**Crystals of space group C222 that contain oxygen: band gap and formation energy**

The band gap and formation energy shown here were obtained from PBE calculations in CP2K 2026.2 for 10 crystals of space group C222 that contain oxygen. The mean atomic mass followed from the formula and was therefore not one of the calculated results.

\begin{tabular}{lrrr}
\hline
crystal & mean atomic mass (u) & band gap (eV) & formation energy (eV/atom) \\
\hline
HfNb3O8 & 48.77 & 0.00 & -2.6471 \\
HfTiNb2O8 & 45.01 & 0.00 & -2.8643 \\
ZrNb3O8 & 41.49 & 0.00 & -2.6132 \\
ZrHfNb2O8 & 48.63 & 0.00 & -2.9019 \\
Ti2NbO6 & 31.63 & 0.00 & -2.7583 \\
MgZn3Cd2O6 & 45.10 & 0.49 & -1.4403 \\
Zr2HfSiO8 & 43.08 & 3.35 & -3.1356 \\
Zr2HfGeO8 & 46.80 & 3.42 & -2.9214 \\
Zr2HfSnO8 & 50.64 & 3.71 & -2.9294 \\
ZrHf2GeO8 & 54.07 & 3.73 & -2.9777 \\
\hline
\end{tabular}

Crystals with a larger band gap tended to have a lower formation energy. An exception to this was MgZn3Cd2O6: its band gap (0.49 eV) was larger than that of HfTiNb2O8 (0.00 eV), but its formation energy (−1.4403 eV/atom) was higher than that of HfTiNb2O8 (−2.8643 eV/atom).